## Films that contain palladium: work function and density of states near the Fermi level

Here we have calculated the work function and density of states near the Fermi level for 11 films that contain palladium, using HSE06 as the method and the unnamed code as the program, and collected the results in a table. It is important to know that the atomic positions and cell shapes came from an earlier relaxation with r2SCAN.

| crystal | crystal structure | film | work function (eV) | DOS within 0.2 eV of the Fermi level (states/eV per atom) |
|---|---|---|---|---|
| Pd2Te3(11-20) | R-3 | 10.6 Å | 5.1 | 0.354 |
| AlPd(110) | P2_13 | 13.7 Å | 4.6 | 0.285 |
| ScPd7As2(100) | I4/mmm | 8.0 Å | 4.5 | 0.311 |
| Cu4Pd(010) | I4/m | 7.3 Å | 4.4 | 0.211 |
| ZrPd7As2(100) | I4/mmm | 6.1 Å | 4.4 | 0.468 |
| V4Pd5(001) | I4/mmm | 5.5 Å | 4.3 | 0.555 |
| NiPdSn4(101) | P4/mmm | 14.6 Å | 4.3 | 0.350 |
| ScInPdPt(110) | F-43m | 6.9 Å | 4.2 | 0.393 |
| Ta8Pd(100) | I4/mmm | 14.4 Å | 3.8 | 0.715 |
| BaPdAs(11-20) | P-6m2 | 10.8 Å | 3.4 | 0.549 |
| Ti2Pd(101) | I4/mmm | 11.8 Å | 3.2 | 0.645 |

As a rule of thumb for this table, a larger work function mostly comes with a lower density of states near the Fermi level, even if not every pair of crystals follows it. Not every pair follows the trend, however. Pd2Te3(11-20) has a larger work function than Cu4Pd(010), with 5.1 eV compared with 4.4 eV, but its density of states near the Fermi level of 0.354 states/eV per atom is higher than the 0.211 states/eV per atom of Cu4Pd(010). Reading down the column, we find that the work function is largest for Pd2Te3(11-20), at 5.1 eV, and smallest for Ti2Pd(101), at 3.2 eV.